For 9 crystals that contain iridium, the formation energy and density of states near the Fermi level were calculated with PBEsol, using ABINIT 10.8.3. The results are given in the table below. The mean atomic mass column follows from the chemical formula and does not depend on the calculations.

```
crystal             mean atomic mass (u)  formation energy (eV/atom)  DOS within 0.2 eV of the Fermi level (states/eV per atom)
Co2Ir (CdI2 type)                    103                       0.085                                                       1.31
RhIr3 (P-6m2)                        170                       0.060                                                       1.30
CuIr (R-3m)                          128                       0.117                                                       1.17
SrScIr4 (F-43m)                      150                      -0.418                                                       0.90
Ir3Ru7 (P-6m2)                       128                      -0.001                                                       0.84
IrS2 (Pnnm)                           85                      -0.424                                                       0.78
Ti2Al3IrRu4 (P4mm)                    77                      -0.780                                                       0.48
TaIr3 (Cu3Au type)                   189                      -0.688                                                       0.37
Al3PtRhIr (P4mm)                      95                      -0.981                                                       0.23
```

The formation energy and the density of states near the Fermi level mostly move in the same direction. A crystal with a higher formation energy usually also has a higher density of states near the Fermi level. Comparing CuIr with Co2Ir shows an exception. The formation energy of CuIr is higher (0.117 eV/atom against 0.085 eV/atom), while its density of states near the Fermi level is lower (1.17 states/eV per atom against 1.31 states/eV per atom). The density of states near the Fermi level ranges from 0.23 states/eV per atom for Al3PtRhIr to 1.31 states/eV per atom for Co2Ir.